# Formation energy, density, Young's modulus and bulk modulus of crystals that contain tungsten: calculated values

For 12 crystals that contain tungsten, the formation energy, density, Young's modulus and bulk modulus were calculated with PET-OMAD-S, using UPET. The results are collected in the following table.

\begin{tabular}{lrrrrr}
\hline
crystal & structure & formation energy (eV/atom) & density (g/cm³) & Young's modulus (GPa) & bulk modulus (GPa) \\
\hline
TaW2Mo2 & Fmm2 & -0.033 & 15.48 & 251.2 & 255.9 \\
WMoSi2Ge2 & Cm & -0.309 & 9.46 & 351.4 & 192.8 \\
Ta3WSi4C8 & I-4m2 & 0.210 & 8.07 & 190.2 & 209.9 \\
VWN2 & Pmm2 & -0.926 & 11.76 & 465.1 & 337.1 \\
W2MoSi4Ge2 & Cm & -0.348 & 9.61 & 366.7 & 199.9 \\
Hf6TaWC8 & I4/mmm & -0.848 & 13.53 & 410.3 & 252.1 \\
NbWMo2Si8 & I-4m2 & -0.549 & 7.07 & 356.2 & 194.0 \\
TaWSi2Ge2 & C2/m & -0.276 & 10.71 & 321.6 & 181.4 \\
WGe2 & I4/mmm & -0.032 & 12.22 & 334.1 & 187.1 \\
W3Mo5 & C2/m & -0.002 & 13.83 & 274.2 & 273.3 \\
HfW2N3 & P-3m1 & -0.598 & 15.65 & 329.2 & 354.7 \\
Ti2WSi3Ge3 & C2 & -0.453 & 7.47 & 262.5 & 151.3 \\
\hline
\end{tabular}

Of all the crystals listed, VWN2 had the highest Young's modulus and Ta3WSi4C8 the lowest. Where the formation energy was higher, the Young's modulus was mostly lower.

This did not hold for WGe2 and Ti2WSi3Ge3. The formation energy of WGe2 was higher (-0.032 eV/atom against -0.453 eV/atom), while its Young's modulus was higher (334.1 GPa against 262.5 GPa). Similarly, W2MoSi4Ge2 showed a higher formation energy than HfW2N3 (-0.348 eV/atom and -0.598 eV/atom, respectively) and nevertheless a Young's modulus that was higher (366.7 GPa and 329.2 GPa).